Calculated minimum optical phonon frequency, bulk modulus and longitudinal speed of sound of crystals of two elements

The following table brings together 10 crystals of two elements, with minimum optical phonon frequency, bulk modulus and longitudinal speed of sound for each, as calculated with EAM in the program LAMMPS 22 Jul 2025.

\begin{tabular}{lrrrr}
\hline
crystal & structure & min. optical phonon at Γ (cm⁻¹) & bulk modulus (GPa) & longitudinal speed of sound (km/s) \\
\hline
ZrTa & Cmmm & 75.22 & 148.01 & 4.42 \\
Fe3Pd2 & I4/mmm & 124.04 & 172.54 & 4.88 \\
Co3Ag2 & R-3m & 57.25 & 145.54 & 4.71 \\
Al5Cu & Pmmm & 81.06 & 90.23 & 6.25 \\
Co7Cu & Cmm2 & 128.24 & 180.90 & 5.52 \\
FePd & P4/mmm & 170.31 & 175.08 & 4.97 \\
CuAg & P2\_1/m & 54.52 & 128.24 & 4.21 \\
Ag5Pt & P-3m1 & 32.63 & 118.47 & 3.68 \\
TaMo2 & P4/mmm & 83.97 & 234.52 & 5.39 \\
Fe3Co2 & I4/mmm & 169.47 & 183.79 & 5.80 \\
\hline
\end{tabular}

At one end of the range stands FePd, whose minimum optical phonon frequency of 170.31 cm⁻¹ is the highest here. At the other end is Ag5Pt, with 32.63 cm⁻¹. As a rule, crystals with a higher minimum optical phonon frequency here also have a higher bulk modulus, though the pattern is not without exceptions. The comparison between FePd and TaMo2 breaks the pattern. The minimum optical phonon frequency is 170.31 cm⁻¹ for FePd and 83.97 cm⁻¹ for TaMo2, but the bulk modulus of FePd, 175.08 GPa, is lower than the 234.52 GPa found for TaMo2. Likewise, the minimum optical phonon frequency of Al5Cu is higher than that of Co3Ag2, 81.06 cm⁻¹ against 57.25 cm⁻¹, and still its bulk modulus is lower, with 90.23 GPa for Al5Cu compared with 145.54 GPa for Co3Ag2. Taken as a group, the 3 crystals that contain iron reach an average minimum optical phonon frequency of 154.61 cm⁻¹, whereas the rest average 73.27 cm⁻¹.